Results for point defects in crystals that contain oxygen: maximum shift of a host atom and gap between filled and empty levels

The maximum shift of a host atom and gap between filled and empty levels shown here for 10 point defects in crystals that contain oxygen come from PBE calculations run in GPAW 26.7.0.

| crystal | crystal structure | defect | max. shift of a host atom (Å) | gap between filled and empty levels (eV) |
|---|---|---|---|---|
| Si2GeO6 | C2 | O vacancy (site 2 of 3), cell of 35 atoms | 0.571 | 4.104 |
| Tl2O3 | R-3c | Tl interstitial, cell of 31 atoms | 2.400 | 0.000 |
| Bi2SeO2 | I4/mmm | Cu interstitial, cell of 26 atoms | 0.313 | 0.000 |
| GeO2 | P4_32_12 | O vacancy, cell of 23 atoms | 0.380 | 3.338 |
| TaNbV2O10 | Pm | V vacancy (4-fold site), cell of 27 atoms | 1.035 | 0.405 |
| Sr2ScNbO6 | I4/m | O vacancy (6-fold site), cell of 29 atoms | 0.050 | 0.000 |
| KTaO3 | cubic perovskite | K interstitial, cell of 41 atoms | 0.495 | 0.000 |
| YTaO4 | P2/c | O vacancy (3-fold site), cell of 23 atoms | 0.211 | 1.023 |
| SiGe3O8 | Cmmm | Si-on-Ge antisite (site 1 of 2), cell of 24 atoms | 0.089 | 1.867 |
| SiGeO4 | Cc | Si-on-Ge antisite (site 1 of 2), cell of 24 atoms | 0.222 | 4.247 |

The gap between filled and empty levels doesn't follow the maximum shift of a host atom in any obvious pattern across this table.